# Calculated effective hole masses of crystals that contain carbon

Consider the 18 crystals that contain carbon in the table below, whose effective hole masses have been obtained from GLLB-SC calculations run in GPAW. The crystal structures used here had been relaxed beforehand with another method, PBE. The mean atomic mass is fixed by the formula, so it is not among the calculated results.

| crystal | structure | mean atomic mass (u) | hole mass (mₑ) |
|---|---|---|---|
| SiSnC2 | P6_3mc | 42.7 | 0.5 |
| ZrSiC2 | Cm | 35.8 | 1.9 |
| Si5PbC6 | P3m1 | 35.0 | 0.5 |
| SnC | wurtzite | 65.4 | 0.2 |
| SiGeC14 | Imm2 | 16.8 | 0.5 |
| HfSiC2 | P6_3mc | 57.6 | 0.8 |
| TiSiC2 | P6_3mc | 25.0 | 0.9 |
| GeSiC2 | P6_3mc | 31.2 | 0.6 |
| Si5SnC6 | P31m | 27.6 | 0.6 |
| MgCO3 | R-3c | 16.9 | 3.6 |
| Si9C | I-4 | 26.5 | 0.3 |
| ZrSnC2 | P3m1 | 58.5 | 0.4 |
| Si3Ge3SnC | Cm | 54.1 | 0.2 |
| CdCO3 | R-3c | 34.5 | 1.8 |
| Si4GeC5 | Cm | 24.5 | 0.6 |
| TiSiC2 | P3m1 | 25.0 | 0.7 |
| HfSn3C4 | P-43m | 72.8 | 0.9 |
| ZrSiC2 | R3m | 35.8 | 1.0 |

Compare SiGeC14 and MgCO3. Their mean atomic mass is almost equal (16.8 u and 16.9 u), while the effective hole mass is 0.5 mₑ for the first and 3.6 mₑ for the second. If we compare the mean atomic mass with the effective hole mass, no clear pattern emerges from these crystals.